Overview of Young's modulus, Poisson's ratio and longitudinal speed of sound for crystals of space group Pm-3m

Here we collect 11 crystals of space group Pm-3m and their Young's modulus, Poisson's ratio and longitudinal speed of sound. Every value was calculated with PET-OMat-S, using UPET.

| crystal | Young's modulus (GPa) | Poisson's ratio | longitudinal speed of sound (km/s) |
|---|---|---|---|
| Se | 12.2 | 0.4640 | 3.280 |
| YSc3N | 63.4 | 0.3497 | 5.090 |
| Cr3GaN | 215.8 | 0.3170 | 6.559 |
| HgPb3Te4 | 44.2 | 0.3074 | 2.732 |
| Al4Te3S | 63.3 | 0.2761 | 4.181 |
| Mn3GaC | 209.6 | 0.2752 | 5.966 |
| Ti3NbN4 | 372.9 | 0.2694 | 8.768 |
| NdB6 | 253.2 | 0.2450 | 7.825 |
| Zr3VC4 | 391.5 | 0.2108 | 8.316 |
| Zr3TaC4 | 415.8 | 0.2096 | 7.490 |
| Zr3NbC4 | 404.0 | 0.2091 | 8.150 |

Se comes out with the highest Poisson's ratio, at 0.4640, while Zr3NbC4 has the lowest Poisson's ratio, at 0.2091. There is a rough trend that the Poisson's ratio is lower where the Young's modulus is higher. The trend breaks for YSc3N and HgPb3Te4. YSc3N has a Young's modulus of 63.4 GPa and HgPb3Te4 one of 44.2 GPa, yet the Poisson's ratio is 0.3497 for YSc3N and 0.3074 for HgPb3Te4, so higher for YSc3N. Averaged over the 3 crystals that contain zirconium, the Poisson's ratio is 0.2098. For the rest it is 0.3130.